### How crystals of space group R-3m that contain oxygen compare in elastic constant C12, shear modulus and electronic permittivity

Using PBEsol as implemented in the unnamed code, we computed the elastic constant C12, shear modulus and electronic permittivity of 7 crystals of space group R-3m that contain oxygen, and the table shows them side by side.

\begin{tabular}{lrrr}
\hline
crystal & C12 (GPa) & shear modulus (GPa) & electronic relative permittivity \\
\hline
AlGaAg2O4 & 88.9 & 56.02 & 6.18 \\
CuScO2 & 72.2 & 47.15 & 6.12 \\
GaCuO2 & 86.8 & 62.49 & 6.04 \\
AlGaCu2O4 & 83.2 & 71.75 & 5.88 \\
YAuO2 & 68.4 & 28.70 & 5.74 \\
YCuO2 & 69.0 & 35.56 & 5.06 \\
Ba3Ta2O8 & 43.6 & 25.52 & 3.78 \\
\hline
\end{tabular}

A higher elastic constant C12 generally goes with a higher electronic permittivity here, although individual crystals may not follow it. One pair that goes against it is GaCuO2 and CuScO2. Although GaCuO2 has the higher elastic constant C12, 86.8 GPa compared with 72.2 GPa, its electronic permittivity of 6.04 is lower than the 6.12 of CuScO2. Those that contain gallium, 3 in all, reach a mean electronic permittivity of 6.03, while the remaining crystals average 5.17. At the top stands AlGaAg2O4, whose electronic permittivity of 6.18 is the highest in the table. At the other end lies Ba3Ta2O8, at 3.78.